For 11 crystals of space group R3m I calculated the volume per atom and formation energy with PBEsol in the unnamed code. The results are in the table that follows.

| crystal | volume per atom (Å³) | formation energy (eV/atom) |
|---|---|---|
| MgO | 11.92 | −2.6437 |
| Hf6NbC4N3 | 11.76 | −1.2988 |
| HfTa7C5 | 13.07 | −0.6634 |
| Ga2AsP | 21.35 | −0.3524 |
| MnCd4Te4Se | 32.11 | −0.3080 |
| Ga3In2As5 | 24.86 | −0.2389 |
| GaInSbP | 27.07 | −0.1724 |
| BeGeAs2 | 19.59 | −0.1089 |
| Si2C3 | 9.69 | 0.2092 |
| Si4PbC5 | 11.71 | 0.2437 |
| Si2Ge2PbC5 | 12.38 | 0.4791 |

There is no consistent pattern linking volume per atom to formation energy among these entries. No crystal in the table exceeds Si2Ge2PbC5 in formation energy (0.4791 eV/atom), and none falls below MgO (−2.6437 eV/atom).